We worked through 10 films that contain barium in the unnamed code, computing the mean nearest-neighbour distance and surface energy of each with r2SCAN+D3(BJ), and the results went into the table below.

| crystal | crystal structure | film | mean nearest-neighbour distance (Å) | surface energy (J/m²) |
|---|---|---|---|---|
| BaCu2As2(100) | I4/mmm | 10.5 Å | 2.5589 | 1.070 |
| BaBiClO2(100) | Cmcm | 11.6 Å | 2.4318 | 1.040 |
| BaMo3Te3(0001) | P6_3/m | 11.4 Å | 2.8090 | 0.993 |
| BaCdPF(100) | P4/nmm | 13.1 Å | 2.5933 | 0.885 |
| BaAgBi(11-20) | P6_3/mmc | 9.8 Å | 3.0133 | 0.798 |
| Ba2HfO4(001) | I4/mmm | 13.3 Å | 2.2689 | 0.739 |
| Ba3MoO6(010) | C2/m | 6.0 Å | 2.1088 | 0.717 |
| Ba2HfSe4(100) | I4/mmm | 12.8 Å | 2.7711 | 0.561 |
| BaSe2(010) | C2/c | 4.8 Å | 2.6492 | 0.544 |
| BaTiS4(001) | C2/c | 8.3 Å | 2.3152 | 0.417 |

Knowing the surface energy of a crystal in this set told us little about its mean nearest-neighbour distance. Of all the crystals, BaCu2As2(100) had the highest surface energy, 1.070 J/m², and BaTiS4(001) had the lowest surface energy, 0.417 J/m².